### Comparing crystals that contain palladium by density of states near the Fermi level and Fermi velocity

Here the calculated density of states near the Fermi level and Fermi velocity are shown for 7 crystals that contain palladium. The values come from PBE calculations carried out in Elk. Before these calculations, the structures had been relaxed with a different method, r2SCAN. Unlike the other columns, the mean atomic mass needs no calculation, since it is fixed by the formula alone.

| crystal | DOS within 0.2 eV of the Fermi level (states/eV per atom) | mean atomic mass (u) | mean Fermi velocity (×10⁵ m/s) |
|---|---|---|---|
| TiPd (Pmma) | 1.181 | 77 | 2.9 |
| TiPd (CsCl type) | 1.529 | 77 | 3.6 |
| PdRu (P4/mmm) | 1.544 | 104 | 3.8 |
| PdRu (R-3m) | 1.402 | 104 | 3.9 |
| PdRu (CsCl type) | 1.099 | 104 | 4.8 |
| PdTe2 (CdI2 type) | 0.487 | 121 | 6.4 |
| AlPd (CsCl type) | 0.316 | 67 | 10.5 |

The two ends of the Fermi velocity column are AlPd, whose value of 10.5 ×10⁵ m/s is the highest, and TiPd (Pmma), whose value of 2.9 ×10⁵ m/s is the lowest. Across most of the table, the crystals with a higher Fermi velocity are the ones with a lower density of states near the Fermi level. One exception is PdRu (P4/mmm) compared with TiPd (Pmma): its Fermi velocity is higher, 3.8 ×10⁵ m/s against 2.9 ×10⁵ m/s, but its density of states near the Fermi level of 1.544 states/eV per atom is higher than the 1.181 states/eV per atom of TiPd (Pmma).